The table below lists the minimum direct gaps of 8 crystals that contain sulfur, which I calculated with PBEsol in VASP. The geometries came from an earlier relaxation with PBE. Unlike the other columns, the mean atomic mass came from the formula alone.

| crystal | minimum direct gap (eV) | mean atomic mass (u) |
|---|---|---|
| HgS (P3_221) | 1.8 | 116.33 |
| SnPb2S4 (Ama2) | 1.7 | 94.48 |
| Rh2S3 (R-3c) | 0.6 | 60.40 |
| Zr3HfS8 (P1) | 1.0 | 59.05 |
| MgZn3Se2S2 (Pm) | 1.5 | 55.31 |
| MgZn2S3 (P3m1) | 2.1 | 41.87 |
| Na3LiFe4S8 (P1) | 0.5 | 34.74 |
| LiPS3 (C2/m) | 2.1 | 26.82 |

In this table the minimum direct gap and the mean atomic mass showed no clear relation.